# Calculated mean nearest-neighbour distance, minimum direct gap and formation energy of crystals of space group C2/m

Here are 9 crystals of space group C2/m with their mean nearest-neighbour distance, minimum direct gap and formation energy, all calculated with MS2 in VASP 6.6.1.

\begin{tabular}{lrrr}
\hline
crystal & mean nearest-neighbour distance (Å) & minimum direct gap (eV) & formation energy (eV/atom) \\
\hline
YAlInN3 & 2.133 & 2.0 & -0.80 \\
Cs2PbSe3 & 2.945 & 1.4 & -0.85 \\
Cs2SnSe3 & 2.887 & 2.3 & -1.03 \\
YScAlN3 & 2.107 & 0.8 & -1.52 \\
SiGe2SnO8 & 1.845 & 2.2 & -2.04 \\
Sr2HfPbO6 & 2.161 & 2.5 & -2.73 \\
Sr2HfSnO6 & 2.154 & 4.6 & -3.03 \\
Sr2HfTiO6 & 2.096 & 3.0 & -3.46 \\
Sr2ZrHfO6 & 2.162 & 4.2 & -3.53 \\
\hline
\end{tabular}

The minimum direct gap ranges from 0.8 eV for YScAlN3 up to 4.6 eV for Sr2HfSnO6. The minimum direct gap and the formation energy mostly run against each other. A larger minimum direct gap usually comes with a lower formation energy. Compare YAlInN3 with YScAlN3. The minimum direct gap is 2.0 eV for YAlInN3 and 0.8 eV for YScAlN3. The formation energy is −0.80 eV/atom and −1.52 eV/atom. So YAlInN3 has the larger minimum direct gap and yet the higher formation energy. Averaged over the crystals that contain strontium, 4 in all, the minimum direct gap is 3.6 eV. For the rest it is 1.7 eV.